This table collects calculated volume per atom and density for 9 crystals that contain hafnium, obtained with LDA as implemented in ABINIT. Unlike the other columns, the mean atomic mass follows from the formula alone and was not calculated.

| crystal | structure | mean atomic mass (u) | volume per atom (Å³) | density (g/cm³) |
|---|---|---|---|---|
| HfTeS | P3m1 | 112.72 | 24.29 | 7.7 |
| HfPbO3 | cubic perovskite | 86.74 | 13.42 | 10.7 |
| SrHfO3 | cubic perovskite | 62.82 | 13.36 | 7.8 |
| HfO2 | rutile | 70.16 | 12.05 | 9.7 |
| HfC | rock salt | 95.25 | 11.87 | 13.3 |
| HfN | rock salt | 96.25 | 11.00 | 14.5 |
| HfO2 | P4_2/nmc | 70.16 | 10.50 | 11.1 |
| HfO2 | fluorite | 70.16 | 10.18 | 11.4 |
| HfO2 | Pnma | 70.16 | 9.41 | 12.4 |

There is a tendency for the density to be lower where the volume per atom is larger. For HfC and HfO2 (P4_2/nmc), the tendency is reversed. Although HfC has the larger volume per atom (11.87 Å³ against 10.50 Å³), its density of 13.3 g/cm³ is higher than that of HfO2 (P4_2/nmc), 11.1 g/cm³.

Density is mean atomic mass over volume per atom. For HfC the volume per atom is larger than for HfO2 (P4_2/nmc), but the mean atomic mass of 95.25 u against 70.16 u more than makes up for it, so HfC is denser. HfN and HfO2 (fluorite) also depart from the tendency. The volume per atom of HfN is larger (11.00 Å³ versus 10.18 Å³), but its density of 14.5 g/cm³ is higher than the 11.4 g/cm³ of HfO2 (fluorite). With a mean atomic mass of 96.25 u, against 70.16 u for HfO2 (fluorite), HfN ends up denser even though each of its atoms occupies more volume. The 6 crystals that contain oxygen have a mean volume per atom of 11.49 Å³, while the others average 15.72 Å³.